Each row of the table is one of 10 films with (10-10) faces. The columns give the work function and density of states near the Fermi level. All entries were obtained with optB88-vdW in CP2K. Before these calculations, all structures were relaxed with PBEsol.

| crystal | crystal structure | film | work function (eV) | DOS within 0.2 eV of the Fermi level (states/eV per atom) |
|---|---|---|---|---|
| HfRe2(10-10) | P6_3/mmc | 4.5 Å | 4.342 | 1.496 |
| TiSe(10-10) | NiAs type | 11.6 Å | 4.144 | 0.954 |
| Zr2NbN3(10-10) | P-3m1 | 5.5 Å | 4.003 | 0.677 |
| In(10-10) | P6_3/mmc | 5.7 Å | 4.242 | 0.488 |
| ZrHf2C3(10-10) | P-3m1 | 11.3 Å | 4.141 | 0.481 |
| ZrTaN2(10-10) | P-3m1 | 10.4 Å | 4.298 | 0.473 |
| Zr2HfN3(10-10) | P-3m1 | 11.1 Å | 4.030 | 0.373 |
| Zr3CN2(10-10) | P-3m1 | 8.5 Å | 3.855 | 0.314 |
| ZrTa2C3(10-10) | P-3m1 | 11.0 Å | 4.757 | 0.286 |
| LiC6(10-10) | P6/mmm | 14.9 Å | 5.821 | 0.254 |

Sorted by density of states near the Fermi level, the table starts with LiC6(10-10) at 0.254 states/eV per atom. It ends with HfRe2(10-10) at 1.496 states/eV per atom. Sorting the crystals by work function does not put them in any clear order of density of states near the Fermi level. The work function is almost equal for HfRe2(10-10) and ZrTaN2(10-10), at 4.342 eV and 4.298 eV. The density of states near the Fermi level is not. It is 1.496 states/eV per atom for HfRe2(10-10) and 0.473 states/eV per atom for ZrTaN2(10-10).